Listed below are 12 single layers with their electron affinity and ionisation energy. All values were calculated with HSE06@PBE, using GPAW. The structures had been relaxed beforehand with rVV10.

| crystal | electron affinity (eV) | ionisation energy (eV) |
|---|---|---|
| BN | 1.0 | 6.652 |
| AgBP2S6 | 4.1 | 6.424 |
| GeSnI2Br2 | 3.9 | 6.346 |
| AlN | 2.2 | 6.219 |
| SiP | 3.6 | 6.180 |
| MoS2 | 3.9 | 6.138 |
| GeS | 3.0 | 5.426 |
| GeSnBi4Te8 | 4.2 | 5.237 |
| GeSe | 3.2 | 4.990 |
| SnS | 2.9 | 4.978 |
| WMoTe4 | 3.4 | 4.873 |
| SnSe | 3.2 | 4.669 |

No clear pattern links the ionisation energy to the electron affinity among these crystals. GeSnBi4Te8 has the largest electron affinity in the table, at 4.2 eV, and BN the smallest, at 1.0 eV.